For 6 crystals of the CsCl type, the density of states near the Fermi level, Poisson's ratio and elastic constant C44 were calculated with SCAN using VASP. The values are given below. The mean atomic mass in the table is not a result of the calculations but follows directly from the formula.

```
crystal  DOS within 0.2 eV of the Fermi level (states/eV per atom)  Poisson's ratio  mean atomic mass (u)  C44 (GPa)
HfRu                                                          0.18             0.28                139.78      92.89
ZrRu                                                          0.24             0.29                 96.15      75.74
MgAg                                                          0.27             0.29                 66.09      56.69
AlPd                                                          0.30             0.34                 66.70      93.14
CaPd                                                          0.34             0.39                 73.25      21.21
CuPd                                                          0.90             0.36                 84.98      96.67
```

- A higher density of states near the Fermi level mostly goes together with a higher Poisson's ratio in this table.
- Exceptions exist, such as CuPd compared with CaPd. The density of states near the Fermi level of CuPd (0.90 states/eV per atom) is higher than that of CaPd (0.34 states/eV per atom), but its Poisson's ratio (0.36) is lower than 0.39.
- The lowest Poisson's ratio is obtained for HfRu (0.28) and the highest Poisson's ratio for CaPd (0.39).